Calculated formation energy, shear modulus, volume per atom and elastic constant C13 for crystals that contain zirconium

Listed below are 14 crystals that contain zirconium together with their formation energy, shear modulus, volume per atom and elastic constant C13. The values come from SevenNet-0 calculations performed in SevenNet.

| crystal | structure | formation energy (eV/atom) | shear modulus (GPa) | volume per atom (Å³) | C13 (GPa) |
|---|---|---|---|---|---|
| ZrWC | P3m1 | -0.3827 | 67.1 | 14.60 | 203.68 |
| Zr3Ga2Cu4 | P-62m | -0.3294 | 34.8 | 16.20 | 115.83 |
| ZrHfPb2O6 | R3m | -2.5389 | 51.2 | 14.96 | 74.71 |
| Zr3Mn3Bi2 | R32 | 0.0714 | 33.3 | 19.68 | 49.41 |
| Zr4HfP3C2 | R-3m | -1.1680 | 81.4 | 16.21 | 112.57 |
| Zr2HfN3 | P-3m1 | -1.7400 | 97.7 | 12.10 | 216.98 |
| ZrAlMo4N6 | P-3m1 | -0.6514 | 99.2 | 10.35 | 269.47 |
| Zr10Al3P3 | P-62m | -0.7454 | 29.3 | 19.76 | 69.10 |
| ZrTi2NbN4 | P4/mmm | -1.5304 | 114.8 | 10.77 | 127.78 |
| ZrHf2CN | R3m | -1.1436 | 55.6 | 14.98 | 126.44 |
| BaZrN2 | R-3m | -1.1229 | 72.7 | 16.27 | 68.50 |
| ZrHf3N4 | P-6m2 | -1.7423 | 107.6 | 11.84 | 182.03 |
| ZrZnCu2Se4 | I-42m | -0.6202 | 7.4 | 23.91 | 48.42 |
| ZrHfSnO6 | P3m1 | -2.7533 | 85.4 | 11.31 | 181.26 |

Crystals with a higher elastic constant C13 tend to have a smaller volume per atom, although the trend is not without exceptions. One departure concerns ZrWC and ZrTi2NbN4. The elastic constant C13 is 203.68 GPa for ZrWC and 127.78 GPa for ZrTi2NbN4, while the volume per atom is 14.60 Å³ and 10.77 Å³ respectively, so the volume per atom of ZrWC is larger despite the higher elastic constant C13. Another exception concerns Zr3Ga2Cu4 and ZrHfPb2O6. Although the elastic constant C13 of Zr3Ga2Cu4 (115.83 GPa) is higher than that of ZrHfPb2O6 (74.71 GPa), the volume per atom of Zr3Ga2Cu4 (16.20 Å³) is larger than that of ZrHfPb2O6 (14.96 Å³).